**Tabulated density of states near the Fermi level and defect formation energy of point defects in crystals that contain nickel**

Listed below are 14 point defects in crystals that contain nickel together with their density of states near the Fermi level and defect formation energy, as calculated with PBEsol using VASP.

| crystal | crystal structure | defect | DOS within 0.4 eV of the Fermi level (states/eV per atom) | defect formation energy (eV) |
|---|---|---|---|---|
| In2Ni6BiSb | Pmm2 | In vacancy (site 2 of 2), cell of 29 atoms | 0.69 | 2.8 |
| Al2NiRu | P4/mmm | Ni vacancy, −3% biaxial strain in the (001) plane, cell of 31 atoms | 0.41 | 1.3 |
| Ni4As3Se5 | R3 | As-on-Ni antisite (next to 3 As and 3 Se), cell of 24 atoms | 0.50 | 1.7 |
| NiPtSi2 | Pmc2_1 | Pt interstitial, cell of 33 atoms | 0.26 | 0.6 |
| Co3Ni3As4P2 | Cm | Co-on-P antisite (next to 3 Co and 2 Ni), cell of 24 atoms | 0.59 | 2.3 |
| CoNiO3 | R-3 | Li interstitial, cell of 41 atoms | 0.51 | −1.7 |
| Ni2Pd | P-3m1 | Pd vacancy, cell of 26 atoms | 1.53 | 1.6 |
| FeNiP | P-62m | Fe-on-Ni antisite, cell of 27 atoms | 0.69 | 0.0 |
| MnNiP | P-62m | P vacancy (next to 3 Mn and 6 Ni), cell of 26 atoms | 0.63 | 2.7 |
| CoNiB2 | Amm2 | C interstitial, cell of 25 atoms | 0.43 | 4.3 |
| Co2NiPt | Pmmm | Ni-on-Co antisite, cell of 32 atoms | 1.18 | 0.0 |
| ScNi2 | cubic Laves | Sc-on-Ni antisite, cell of 24 atoms | 0.77 | 3.0 |
| NiS | R3m | Ni interstitial, cell of 31 atoms | 0.52 | 0.6 |
| Ni2Si | Pnma | Si-on-Ni antisite (site 1 of 2), cell of 24 atoms | 0.41 | 3.3 |

No clear trend connects the defect formation energy with the density of states near the Fermi level among these crystals. Among these crystals, the Pd vacancy in Ni2Pd has the highest density of states near the Fermi level, at 1.53 states/eV per atom, and the Pt interstitial in NiPtSi2 the lowest, at 0.26 states/eV per atom. Each defect is neutral. Its energy is taken for atoms exchanged with the pure elements.